# Computed volume per atom and density of states near the Fermi level of crystals that contain fluorine

We calculated volume per atom and density of states near the Fermi level for 19 crystals that contain fluorine. The method was PBEsol. The program was GPAW 26.7.0. The results are listed below.

| crystal | structure | volume per atom (Å³) | DOS within 0.2 eV of the Fermi level (states/eV per atom) |
|---|---|---|---|
| Ti2HF | P-4m2 | 11.021 | 0.490 |
| CuF | I4/mmm | 11.595 | 0.608 |
| FeF2 | P4_2/mnm | 11.835 | 0.482 |
| MgHgF3 | cubic perovskite | 12.797 | 0.411 |
| ZnHgF3 | R-3c | 13.257 | 0.459 |
| AgGeF6 | P-1 | 13.350 | 0.628 |
| CdSiH3F3 | Pmmm | 13.839 | 0.090 |
| Ti2BrNF2 | Pmmm | 14.039 | 0.392 |
| CdGeH3F3 | Pmmm | 14.427 | 0.100 |
| RbKRhF6 | F-43m | 16.485 | 0.801 |
| CsHfF3 | cubic perovskite | 17.009 | 0.840 |
| Cs2CuF4 | I4/mmm | 18.455 | 0.146 |
| SrHgF3 | R3c | 18.793 | 0.369 |
| K2TlWF6 | Fm-3m | 19.820 | 1.545 |
| Rb2TlWF6 | Fm-3m | 20.048 | 1.581 |
| In2PF | P4/nmm | 20.742 | 0.206 |
| Ba2Hf2P3F3 | P-6m2 | 21.925 | 0.284 |
| VCuI2F | P2/m | 22.891 | 0.612 |
| In2SbF | P4/nmm | 23.805 | 0.395 |

The density of states near the Fermi level ranges from 0.090 states/eV per atom for CdSiH3F3 to 1.581 states/eV per atom for Rb2TlWF6. Knowing the density of states near the Fermi level of a crystal here says little about its volume per atom. The 3 crystals that contain hydrogen have a mean density of states near the Fermi level of 0.227 states/eV per atom. The others have a mean of 0.610 states/eV per atom.